## Density, Young's modulus and bulk modulus for crystals of space group C2

The data set covers 9 crystals of space group C2. For each crystal it gives density, Young's modulus and bulk modulus, calculated with SevenNet-l3i5 using SevenNet.

```json
[
  {"crystal": "Nb4As3P", "density (g/cm³)": 7.5, "Young's modulus (GPa)": 208.95, "bulk modulus (GPa)": 177.3},
  {"crystal": "LuYSi2O7", "density (g/cm³)": 5.0, "Young's modulus (GPa)": 163.09, "bulk modulus (GPa)": 144.7},
  {"crystal": "Mg2SiSnN4", "density (g/cm³)": 4.2, "Young's modulus (GPa)": 188.84, "bulk modulus (GPa)": 141.0},
  {"crystal": "GeC3O8", "density (g/cm³)": 3.5, "Young's modulus (GPa)": 154.46, "bulk modulus (GPa)": 82.7},
  {"crystal": "Zn4SiGe3As8", "density (g/cm³)": 4.9, "Young's modulus (GPa)": 52.86, "bulk modulus (GPa)": 58.3},
  {"crystal": "Cu2As2O7", "density (g/cm³)": 4.5, "Young's modulus (GPa)": 68.25, "bulk modulus (GPa)": 56.0},
  {"crystal": "Al10Ga2C3", "density (g/cm³)": 2.5, "Young's modulus (GPa)": 44.83, "bulk modulus (GPa)": 52.8},
  {"crystal": "Al2GaInSb2As2", "density (g/cm³)": 4.7, "Young's modulus (GPa)": 58.58, "bulk modulus (GPa)": 52.6},
  {"crystal": "Ge2SnO6", "density (g/cm³)": 4.3, "Young's modulus (GPa)": 41.74, "bulk modulus (GPa)": 29.7}
]
```

The Young's moduli mostly follow the bulk moduli. A crystal with a higher bulk modulus usually has a higher Young's modulus. LuYSi2O7 and Mg2SiSnN4 are one exception to this. The bulk modulus of LuYSi2O7 is higher (144.7 GPa against 141.0 GPa). Its Young's modulus is lower (163.09 GPa against 188.84 GPa).